# Exercise: minimum direct gap, density and effective electron mass for a set of crystals of space group Pmm2

For this exercise we take 10 crystals of space group Pmm2 and tabulate their minimum direct gap, density and effective electron mass. Every value was calculated with PBE, using SIESTA 5.4.2.

| crystal | minimum direct gap (eV) | density (g/cm³) | electron mass (mₑ) |
|---|---|---|---|
| BaCaAsI | 1.033 | 3.35 | 0.309 |
| BaZrSnPbO6 | 2.574 | 7.27 | 0.418 |
| CsScSO | 1.298 | 3.48 | 0.514 |
| KLaHf2O6 | 3.725 | 7.41 | 0.709 |
| Sr2ScTaO6 | 1.603 | 6.08 | 0.528 |
| BaZr2PbO6 | 3.449 | 6.85 | 0.671 |
| LiAgGeO3 | 0.964 | 4.76 | 0.410 |
| BaCaPI | 1.073 | 3.10 | 0.355 |
| Ga3AlAs4 | 0.559 | 4.63 | 0.036 |
| Ba2ZrTiO6 | 2.715 | 5.93 | 0.701 |

Of all the crystals listed, KLaHf2O6 has the highest density (7.41 g/cm³) and BaCaPI the lowest (3.10 g/cm³). The density and the minimum direct gap broadly rise together: the crystals with a higher density are, for the most part, those with a larger minimum direct gap. This does not hold for every pair. Although the density of Ga3AlAs4 (4.63 g/cm³) is higher than that of BaCaPI (3.10 g/cm³), the minimum direct gap of Ga3AlAs4 is smaller: 0.559 eV against 1.073 eV. A further case runs against the trend. For LiAgGeO3 the density is 4.76 g/cm³ and for CsScSO it is 3.48 g/cm³, so LiAgGeO3 has the higher density. Even so, the minimum direct gap of LiAgGeO3, 0.964 eV, is smaller than the 1.298 eV of CsScSO. The 7 crystals that contain oxygen have a mean density of 5.97 g/cm³, while the others average 3.69 g/cm³.